## Longitudinal speed of sound, minimum optical phonon frequency and Debye temperature for crystals that contain silicon

Below you will find 13 crystals that contain silicon, each with its longitudinal speed of sound, minimum optical phonon frequency and Debye temperature. These numbers were calculated, not measured: the method is PET-MAD-S 1.6, and the program is UPET.

| crystal | longitudinal speed of sound (km/s) | min. optical phonon at Γ (cm⁻¹) | elastic Debye temperature (K) |
|---|---|---|---|
| Si3SnC4 (P-43m) | 9.5 | 232 | 856.32 |
| TiNbSiC (R3m) | 7.5 | 202 | 600.06 |
| V2SiC (R-3m) | 7.8 | 169 | 664.56 |
| MgHfSi (P6_3/mmc) | 5.1 | 134 | 374.59 |
| Nb3WSi2 (C2) | 6.0 | 107 | 465.94 |
| NbSiC2 (Pm) | 8.1 | 86 | 632.35 |
| Si5GeSnC5 (Pm) | 8.8 | 84 | 761.67 |
| HfTa2SiC4 (P3m1) | 5.7 | 74 | 423.25 |
| Si10GeSn5 (P2) | 5.4 | 60 | 352.00 |
| Pd6Si2Ge (P-6) | 4.7 | 58 | 284.25 |
| Si5Pb3 (Cm) | 3.4 | 36 | 181.60 |
| CdAg2SiS4 (I-42m) | 4.3 | 35 | 230.23 |
| CdCu2SiTe4 (Aem2) | 3.6 | 32 | 191.88 |

There is a tendency here: a higher Debye temperature usually goes along with a higher minimum optical phonon frequency. The trend is not followed by Si5GeSnC5 and TiNbSiC. The Debye temperature of Si5GeSnC5 is higher (761.67 K, against 600.06 K for TiNbSiC), while the minimum optical phonon frequency of Si5GeSnC5, at 84 cm⁻¹, is lower than the 202 cm⁻¹ of TiNbSiC. The minimum optical phonon frequency runs from 32 cm⁻¹ for CdCu2SiTe4 up to 232 cm⁻¹ for Si3SnC4.